# Heat capacity at 300 K and density across crystals of three elements

I ran 14 crystals of three elements through UPET 0.3.1 at the PET-OMAD-S level. The table gives their heat capacity at 300 K and density.

```
crystal           isobaric heat capacity at 300 K (J/(K·mol of atoms))  density (g/cm³)
TiTa2B6 (R-3m)                                                   16.17             10.0
YCu2Pb (Heusler)                                                 25.34              9.5
TaV2B6 (R-3m)                                                    15.77              7.8
Li3ScPd4 (Im-3m)                                                 22.84              7.3
LaNi2P2 (I4/mmm)                                                 23.87              7.1
Y2ZnCu (Heusler)                                                 24.74              6.1
Cu3AgI4 (P-43m)                                                  24.61              5.9
ZrSiO (P4/nmm)                                                   21.34              5.8
Zn4Te3Se (P-43m)                                                 24.10              5.7
ZnSnAs2 (I-42d)                                                  23.73              5.5
CaCdF4 (P4/mmm)                                                  23.00              4.8
KLuS2 (R-3m)                                                     23.91              4.8
Al3BAs4 (R3m)                                                    21.51              3.9
NaZnP (P4/nmm)                                                   24.31              3.6
```

The highest heat capacity at 300 K in the table belongs to YCu2Pb (25.34 J/(K·mol of atoms)). The lowest belongs to TaV2B6 (15.77 J/(K·mol of atoms)). In this set, density and heat capacity at 300 K look unrelated. Of these crystals, 3 contain boron. Their mean heat capacity at 300 K is 17.82 J/(K·mol of atoms), against 23.80 J/(K·mol of atoms) for the rest.